Below are 7 crystals of space group Pnma that contain chlorine. Their formation energy and band gap were calculated with PBE. The program was GPAW 26.7.0. The mean atomic mass is not a result of the calculations. It follows from the formula.

```
crystal   formation energy (eV/atom)  band gap (eV)  mean atomic mass (u)
KCdCl3                         -1.51            3.6                    52
CdSbS2Cl                       -0.60            1.6                    67
BaCl2                          -2.60            5.1                    69
HgSbS2Cl                       -0.38            1.1                    84
CsPbCl3                        -1.57            3.3                    89
Cs3ClO                         -1.39            1.6                    90
BiSeCl                         -0.70            1.5                   108
```

Compare the formation energy with the band gap. Where the formation energy is higher, the band gap tends to be smaller. An exception is KCdCl3. Its formation energy of -1.51 eV/atom is higher than the -1.57 eV/atom of CsPbCl3. Its band gap of 3.6 eV is larger than the 3.3 eV of CsPbCl3.